**Films that contain oxygen: ionisation energy and band gap**

For 6 films that contain oxygen, the ionisation energy and band gap below were calculated with AM05 in SIESTA. The geometries come from an earlier relaxation with another method, HSE06.

\begin{tabular}{lrrrr}
\hline
crystal & crystal structure & film & ionisation energy (eV) & band gap (eV) \\
\hline
GeO2(10-11) & P3\_121 & 6.9 Å & 7.50 & 1.81 \\
CaMoO4(101) & I4\_1/a & 14.2 Å & 5.85 & 3.64 \\
YVO4(101) & I4\_1/a & 9.1 Å & 5.82 & 3.16 \\
AlAgO2(10-10) & P6\_3/mmc & 7.5 Å & 5.20 & 1.20 \\
LaZnPO(101) & P4/nmm & 7.3 Å & 2.85 & 1.23 \\
Sr3SiO(001) & Pnma & 3.5 Å & 1.32 & 0.32 \\
\hline
\end{tabular}

Where the ionisation energy is higher, the band gap tends to be larger as well. An exception: GeO2(10-11) has a higher ionisation energy than CaMoO4(101) (7.50 eV against 5.85 eV), and still its band gap of 1.81 eV is smaller than that of CaMoO4(101), 3.64 eV. The largest band gap belongs to CaMoO4(101), at 3.64 eV, and the smallest band gap to Sr3SiO(001), at 0.32 eV.